### Calculated mean nearest-neighbour distance, maximum atomic spin moment, density and formation energy of crystals that contain copper

Using VASP with PBE, we computed the mean nearest-neighbour distance, maximum atomic spin moment, density and formation energy for a set of 8 crystals that contain copper, listed in the table that follows.

| crystal | structure | mean nearest-neighbour distance (Å) | max. spin moment of an atom (μB) | density (g/cm³) | formation energy (eV/atom) |
|---|---|---|---|---|---|
| Cu2SeSO8 | Amm2 | 1.645 | 0.64 | 4.15 | -0.780 |
| MnCu2SnSe2S2 | P-42_1m | 2.397 | 4.11 | 4.85 | -0.366 |
| Al2Co2Cu | R-3m | 2.460 | 1.07 | 6.12 | 0.025 |
| Co3Cu | Cmmm | 2.495 | 1.67 | 8.95 | 0.119 |
| CeYCu4Si2Ge2 | P4mm | 2.538 | 0.40 | 6.79 | -0.542 |
| NiCu3Pt2Ir3 | P31m | 2.639 | 0.61 | 16.36 | 0.036 |
| Fe2CuAuBi2 | P-4m2 | 2.721 | 2.54 | 11.67 | 0.307 |
| Mn2In8CuAg | P422 | 2.830 | 3.28 | 7.73 | 0.048 |

As a rule, though not without exceptions, a crystal with a higher density in this table also has a larger mean nearest-neighbour distance. Not every crystal fits, though. NiCu3Pt2Ir3 has a density of 16.36 g/cm³ against 7.73 g/cm³ for Mn2In8CuAg, but its mean nearest-neighbour distance, at 2.639 Å, is smaller than the 2.830 Å of Mn2In8CuAg. Mn2In8CuAg stands out with the largest mean nearest-neighbour distance in the table (2.830 Å), and Cu2SeSO8 has the smallest mean nearest-neighbour distance (1.645 Å). Calculations like these don't tell us whether all of these crystals can actually be made, and some of them exist only on paper.